Band gaps of crystals that contain germanium

The numbers in this table are calculated, not measured: band gaps for 16 crystals that contain germanium, from HSE06 runs in VASP. The crystal structures were relaxed beforehand with r2SCAN. The mean atomic mass is not a calculated result. It follows directly from the formula.

| crystal | structure | band gap (eV) | mean atomic mass (u) |
|---|---|---|---|
| HfSiGe2O8 | C2/m | 4.4 | 40 |
| MoGe | P2_13 | 0.0 | 84 |
| Cd2Ge2Br3N3 | R3 | 0.6 | 65 |
| Si5GeN8 | Pm | 5.7 | 23 |
| GeSnSb2Te5 | Cm | 0.0 | 119 |
| Si7Ge | Pm | 0.9 | 34 |
| Li2GeTe3 | Imm2 | 0.6 | 78 |
| HfTiGe2O8 | C2/m | 3.1 | 42 |
| Cu8SiGe3 | I4mm | 0.0 | 63 |
| TiSi2GeO8 | P3m1 | 6.2 | 25 |
| In4GeO8 | C2/m | 2.7 | 51 |
| SiGe3O8 | C2 | 5.8 | 31 |
| Ge2Bi2Te4S | Cm | 0.7 | 123 |
| Sc4HfSi2GeO14 | Cm | 6.4 | 32 |
| Hf2Ge | I4/mcm | 0.0 | 143 |
| Si3GeSn2 | Imm2 | 0.9 | 66 |

On the whole, crystals with a higher mean atomic mass have a smaller band gap, though not every pair follows this. Not every pair follows it. For Ge2Bi2Te4S the mean atomic mass is 123 u and for Cu8SiGe3 it is 63 u, but the band gap of Ge2Bi2Te4S (0.7 eV) is larger than that of Cu8SiGe3 (0.0 eV). Mean band gap: 4.8 eV for the 6 crystals that contain oxygen, 0.9 eV for all others.